# Table: maximum shift of a host atom, outward shift of the neighbours and defect formation energy for tin vacancies

All values below come from PET-MAD-S 1.6 calculations in UPET and give the maximum shift of a host atom, outward shift of the neighbours and defect formation energy of 11 tin vacancies.

```
crystal     crystal structure                                                                defect  max. shift of a host atom (Å)  mean outward shift of neighbours (Å)  defect formation energy (eV)
Ca3SnO                  Pm-3m                                          Sn vacancy, cell of 34 atoms                            0.0                                  0.03                          4.04
KAu4Sn2                I4/mcm                                          Sn vacancy, cell of 27 atoms                            0.2                                 -0.02                          1.30
Si2GeSnC2                P3m1                                          Sn vacancy, cell of 23 atoms                            0.4                                  0.07                          4.69
TaSn2SeS5                   –                                   Sn vacancy, sheet, cell of 35 atoms                            0.3                                  0.13                          2.58
Ge5Sn3                   P3m1                  Sn vacancy (next to 3 Ge and 1 Sn), cell of 31 atoms                            2.3                                 -0.70                          0.73
Sn4As3                   R-3m                            Sn vacancy (6-fold site), cell of 27 atoms                            0.1                                  0.06                          0.78
GeSn3C2                 I-4m2                            Sn vacancy (2-fold site), cell of 29 atoms                            1.0                                 -0.53                          1.20
Si2Ge5Sn                 P3m1                                          Sn vacancy, cell of 31 atoms                            0.5                                 -0.45                          1.92
GeSn2Te2Se               P3m1                           Sn vacancy (next to 6 Te), cell of 23 atoms                            0.4                                 -0.01                          0.55
Ge7Sn                    P3m1  Sn vacancy, +3% biaxial strain in the (0001) plane, cell of 31 atoms                            0.4                                 -0.34                          3.08
NaSn2                    C2/m                            Sn vacancy (site 5 of 5), cell of 23 atoms                            0.9                                 -0.19                          0.95
```

Across the table, maximum shifts of a host atom and outward shifts of the neighbours mostly move in opposite directions. Not every pair follows the rule. The maximum shift of a host atom of the Sn vacancy in Si2GeSnC2 is larger than that of the Sn vacancy in KAu4Sn2, 0.4 Å against 0.2 Å, yet its outward shift of the neighbours, 0.07 Å, is larger than that of the Sn vacancy in KAu4Sn2, -0.02 Å. The Sn vacancy in TaSn2SeS5 and the Sn vacancy in Ca3SnO likewise go against the tendency. The maximum shift of a host atom of the Sn vacancy in TaSn2SeS5 is larger (0.3 Å against 0.0 Å), while its outward shift of the neighbours is larger (0.13 Å against 0.03 Å for the Sn vacancy in Ca3SnO). The mean outward shift of the neighbours is -0.33 Å for the 6 crystals that contain germanium and 0.00 Å for all others. These are neutral defects. Their energies count atoms as exchanged with the pure elements.